**Band gap on the k-point mesh and maximum atomic spin moment of crystals that contain vanadium**

The table covers 10 crystals that contain vanadium. Their band gap on the k-point mesh and maximum atomic spin moment were not measured but calculated, using r2SCAN as implemented in VASP. All crystal structures came from an earlier relaxation with PBE+U. Zero stands for any gap under 0.1 eV. The mean atomic mass in the table was not a result of the calculations but followed from the formula.

| crystal | structure | gap on the k-point mesh (eV) | mean atomic mass (u) | max. spin moment of an atom (μB) |
|---|---|---|---|---|
| Sr3V2IrO9 | C2/c | 0.00 | 47 | 0.79 |
| V4In2O9 | C2/m | 0.00 | 38 | 1.13 |
| Rb3V3B2O12 | P31m | 1.75 | 31 | 0.00 |
| Ba2VCu2O5 | Cmmm | 0.00 | 53 | 1.35 |
| ScVFe2O6 | Cmc2_1 | 0.45 | 30 | 3.64 |
| VZn4GaO7 | C2/c | 0.00 | 38 | 1.94 |
| CsV2F7 | C2/c | 0.71 | 37 | 1.87 |
| Na2V3MnO8 | R3c | 0.69 | 27 | 4.46 |
| Ba2ZrVO6 | I4/mmm | 0.00 | 51 | 0.97 |
| RbV4O9 | Ama2 | 0.24 | 31 | 1.74 |

A larger band gap on the k-point mesh tended to go with a lower mean atomic mass in this table. An example that did not follow was Rb3V3B2O12 against Na2V3MnO8. The band gap on the k-point mesh was 1.75 eV for Rb3V3B2O12 and 0.69 eV for Na2V3MnO8, yet the mean atomic mass of Rb3V3B2O12 (31 u) was higher than that of Na2V3MnO8 (27 u).